This table holds 10 crystals that contain lithium. The elastic constant C11, maximum zone-centre phonon frequency without LO shift and Young's modulus shown for each were calculated with MACE-MPA-0 in MACE.

```
crystal	C11 (GPa)	max. phonon at Γ, no LO shift (cm⁻¹)	Young's modulus (GPa)
LiAgB2O4 (I-4)	301	939.80	197.6
LiYHf2O6 (P4/mmm)	314	826.03	177.6
Sr2Li2Mg2O5 (P-3m1)	158	572.68	138.5
Li2PbAsN (P4/mmm)	111	490.86	70.6
Li2LaAl3 (P6/mmm)	102	468.37	97.6
LiAlTe2 (R3m)	46	400.09	30.8
Li6MnCl8 (Fm-3m)	54	388.38	48.4
LiZn2Ru (Heusler)	107	339.68	87.0
LiMg (CsCl type)	32	322.80	37.7
LiGaAgPt (F-43m)	100	317.22	37.1
```

Of all entries, LiAgB2O4 has the highest maximum zone-centre phonon frequency without LO shift, at 939.80 cm⁻¹, and LiGaAgPt the lowest, at 317.22 cm⁻¹. I see a tendency for elastic constant C11 and maximum zone-centre phonon frequency without LO shift to go up together, with some exceptions. Compare LiZn2Ru with LiAlTe2: with elastic constant C11 values of 107 GPa and 46 GPa, the elastic constant C11 of LiZn2Ru is higher. Its maximum zone-centre phonon frequency without LO shift, however, is lower, at 339.68 cm⁻¹ against 400.09 cm⁻¹. Among the 3 crystals that contain oxygen, the maximum zone-centre phonon frequency without LO shift averages 779.50 cm⁻¹. The remaining crystals average 389.63 cm⁻¹.